Volume per atom, band gap, effective electron mass and formation energy of crystals that contain sodium from calculation

For 14 crystals that contain sodium, the table reports volume per atom, band gap, effective electron mass and formation energy. All entries come from r2SCAN calculations run in the unnamed code.

| crystal | volume per atom (Å³) | band gap (eV) | electron mass (mₑ) | formation energy (eV/atom) |
|---|---|---|---|---|
| Na2PdI2Br4 (I4/mmm) | 32.568 | 0.380 | 0.12 | -0.9348 |
| Na4Mg4Sb3P (Cm) | 30.359 | 0.962 | 0.16 | -0.4998 |
| Ba3Na3BiP2 (P-6) | 31.415 | 0.948 | 0.27 | -0.9471 |
| Na2Al2SeS3 (C2) | 23.367 | 4.024 | 0.29 | -1.3869 |
| NaLiSe2 (P-6m2) | 22.576 | 0.702 | 0.31 | -0.9773 |
| CsNa3S2 (C2/m) | 29.042 | 2.432 | 0.36 | -1.2243 |
| Na3Ag2Cl5 (Immm) | 21.699 | 2.547 | 0.39 | -1.5139 |
| K4Na4ICl3O2 (Amm2) | 27.416 | 1.751 | 0.43 | -1.6225 |
| Na3LiH8Cl4O4 (C2/m) | 13.140 | 5.832 | 0.46 | -1.4583 |
| NaLi3H8Cl4O4 (C2/m) | 11.842 | 5.982 | 0.46 | -1.4685 |
| NaLiAl2O4 (C222_1) | 11.503 | 4.860 | 0.47 | -2.8673 |
| NaLiH4N2 (Fdd2) | 9.281 | 2.744 | 0.48 | -0.4742 |
| NaLaZr2O6 (P4/mmm) | 13.928 | 3.727 | 0.63 | -3.4252 |
| NaAuRe2O8 (I-4) | 13.918 | 1.655 | 0.83 | -1.5436 |

Effective electron mass and volume per atom tend to move in opposite directions here: where the effective electron mass is larger, the volume per atom is usually smaller. For NaLaZr2O6 (effective electron mass 0.63 mₑ, volume per atom 13.928 Å³) and NaLi3H8Cl4O4 (effective electron mass 0.46 mₑ, volume per atom 11.842 Å³), the tendency fails: the larger effective electron mass belongs to NaLaZr2O6, yet its volume per atom is larger.

At 32.568 Å³, the volume per atom of Na2PdI2Br4 is the largest listed. NaLiH4N2 sits at the other end with 9.281 Å³. The 3 crystals that contain hydrogen have a mean volume per atom of 11.421 Å³, the others one of 23.436 Å³.